Crystals of space group P-31c and their mean nearest-neighbour distance and lattice parameter c

This table gives calculated mean nearest-neighbour distance and lattice parameter c for 6 crystals of space group P-31c. All values come from PBEsol calculations that we run in the unnamed code.

```
crystal   mean nearest-neighbour distance (Å)  c (Å)
Na3CrI6                                 2.852  13.50
Na3CrBr6                                2.627  12.57
Na3CrCl6                                2.467  11.93
Hf6O                                    2.245  10.11
Ti6NO                                   2.070   9.37
Na3CrF6                                 2.019  10.03
```

Crystals with a larger lattice parameter c tend to have a larger mean nearest-neighbour distance as well. The trend breaks for Na3CrF6 and Ti6NO. Although the lattice parameter c of Na3CrF6 is larger (10.03 Å, compared with 9.37 Å for Ti6NO), the mean nearest-neighbour distance of Na3CrF6 is smaller (2.019 Å, compared with 2.070 Å). The largest mean nearest-neighbour distance we find is that of Na3CrI6, 2.852 Å, and the smallest mean nearest-neighbour distance is that of Na3CrF6, 2.019 Å.